Crystals of space group Pmm2: maximum atomic spin moments

The table lists the maximum atomic spin moments of 16 crystals of space group Pmm2, calculated with r2SCAN in the unnamed plane-wave code. Before these calculations, the structures had been relaxed with PBE. Values of the mean atomic mass were not calculated but follow from the composition stated in the formula.

| crystal | max. spin moment of an atom (μB) | mean atomic mass (u) |
|---|---|---|
| ZnCoPdPt | 2.2 | 106.45 |
| TaCo8NiW2 | 0.7 | 89.90 |
| MnFe2Co7Pt2 | 3.7 | 80.78 |
| HfTa3Cr2N6 | 2.7 | 75.78 |
| TaNb2Co8Ni | 1.0 | 74.74 |
| ScZr2V | 2.4 | 69.59 |
| TiRuPb2O6 | 1.1 | 65.93 |
| CoNiGe2 | 0.8 | 65.72 |
| Co11Ru | 2.0 | 62.44 |
| Ni3Ru3P4 | 0.3 | 60.32 |
| Fe3Co5 | 3.0 | 57.78 |
| VSn11O24 | 0.3 | 48.35 |
| Fe2Co3NiP4 | 1.4 | 47.11 |
| Fe3Co3P4 | 2.0 | 46.82 |
| Zr2HfVO8 | 0.9 | 44.99 |
| AlGaCo2Ag2O6 | 2.5 | 43.86 |

The values show no systematic dependence of the mean atomic mass on the maximum atomic spin moment. For the 5 crystals that contain nickel, the maximum atomic spin moment averages 0.8 μB. The remaining crystals average 2.1 μB.

Whether each of these crystals can be prepared is not determined by such calculations. Some are known only as theoretical structures.